Computed change in volume per atom and maximum atomic spin moment for a set of scandium-doped crystals

This table shows the change in volume per atom and maximum atomic spin moment of 11 scandium-doped crystals. None of the values is measured: all were calculated in the unnamed plane-wave code with r2SCAN.

```
crystal    crystal structure                      defect  change in volume (%)  max. spin moment of an atom (μB)
ZrTiF6                 Fm-3m  Sc-doped, cell of 32 atoms                 -2.57                             1.387
SrHfO3                I4/mcm  Sc-doped, cell of 30 atoms                 -1.80                             0.688
Ba2AlOsO6              Fm-3m  Sc-doped, cell of 30 atoms                 -1.34                             1.270
Sr3V2O8                 R-3m  Sc-doped, cell of 52 atoms                 -1.29                             0.121
CaClF               P6_3/mmc  Sc-doped, cell of 24 atoms                 -0.29                             0.524
ZrHf3O8                 Amm2  Sc-doped, cell of 24 atoms                  0.11                             0.183
ZrHf2TiO8                I-4  Sc-doped, cell of 24 atoms                  0.15                             0.104
LiTaO3                   R3c  Sc-doped, cell of 70 atoms                  0.79                             0.525
Nb2O5                   C2/c  Sc-doped, cell of 28 atoms                  2.59                             0.658
Co                       fcc  Sc-doped, cell of 27 atoms                  2.74                             1.960
WO3                   P4/ncc  Sc-doped, cell of 32 atoms                  5.89                             1.228
```

Of all the crystals listed, Sc-doped WO3 has the largest change in volume per atom, at 5.89 %. The smallest change in volume per atom belongs to Sc-doped ZrTiF6, at -2.57 %. The change in volume per atom and the maximum atomic spin moment seem to vary independently of each other in this table.